**Calculated net spin moments per atom of crystals that contain oxygen**

For 12 crystals that contain oxygen, the table gives the net spin moments per atom. These are calculated values, obtained with r2SCAN in VASP 6.6.1. The geometries used here come from an earlier relaxation with rev-vdW-DF2, not with the method that produced the tabulated values. No calculation is behind the mean atomic mass. It is fixed by the composition given in the formula.

```
crystal     structure  net moment per atom (μB)  mean atomic mass (u)
MnPO3            C2/m                      0.00                 26.78
VMoO5            P4/n                      0.14                 32.41
TiSbO3           P4mm                      0.00                 43.52
Cr2SiPbO6        P4mm                      0.40                 43.53
Cr2GePbO6        P4mm                      0.40                 47.98
Mn2GePbO6        P4mm                      0.60                 48.57
Cr2SnPbO6        P4mm                      0.40                 52.59
Cr4S3Br4O        Pmm2                      1.00                 53.31
NiPdW2O8         Immm                      0.13                 55.07
CdCu2Sn3O6       P4mm                      0.03                 57.64
CoIrSb2O6        P4mm                      0.38                 59.07
CdCu2Pb3O6       P4mm                      0.03                 79.76
```

The net spin moment per atom does not appear to depend in any clear way on the mean atomic mass for these crystals. Among these crystals, 4 contain chromium. Their mean net spin moment per atom is 0.55 μB, while the rest have a mean net spin moment per atom of 0.16 μB. Cr2SnPbO6 and Cr4S3Br4O are almost equal in mean atomic mass, at 52.59 u and 53.31 u. In net spin moment per atom they are clearly apart, at 0.40 μB and 1.00 μB.